For 7 films with (11-20) faces, the ionisation energy, band gap, mean nearest-neighbour distance and electron affinity were calculated with PBE, using the unnamed code, and the results are collected in the following table.

```
crystal            crystal structure                     film  ionisation energy (eV)  band gap (eV)  mean nearest-neighbour distance (Å)  electron affinity (eV)
ScGaIn2N4(11-20)                   –   7 Å, Ga at the surface                     5.6            1.3                               1.9886                     4.3
Al6GaIn2N9(11-20)                  –  10 Å, Ga at the surface                     5.5            1.4                               1.9024                     4.1
Al4BiSbAs2(11-20)                R3m                    8.5 Å                     4.8            0.8                               2.5336                     4.0
AlIn4Sb3N2(11-20)                R3m                    4.1 Å                     5.0            1.1                               2.3432                     3.9
Mg2Hg2SeS3(11-20)                R3m                    4.2 Å                     6.0            2.4                               2.4083                     3.7
MgZnSe2(11-20)                   R3m                    4.1 Å                     6.1            2.7                               2.4269                     3.4
Li4CdP2(11-20)                  R-3m                    4.4 Å                     3.8            1.4                               2.4060                     2.4
```

Of the crystals listed, MgZnSe2(11-20) has the largest band gap, at 2.7 eV, and Al4BiSbAs2(11-20) the smallest band gap, at 0.8 eV. A higher ionisation energy is, for the most part, accompanied by a larger band gap. One departure concerns AlIn4Sb3N2(11-20) and Li4CdP2(11-20). With an ionisation energy of 5.0 eV, AlIn4Sb3N2(11-20) exceeds Li4CdP2(11-20) (3.8 eV), while its band gap, at 1.1 eV, is smaller than that of Li4CdP2(11-20), at 1.4 eV. The 3 crystals that contain aluminium have a mean band gap of 1.1 eV, compared with 1.9 eV for the remainder.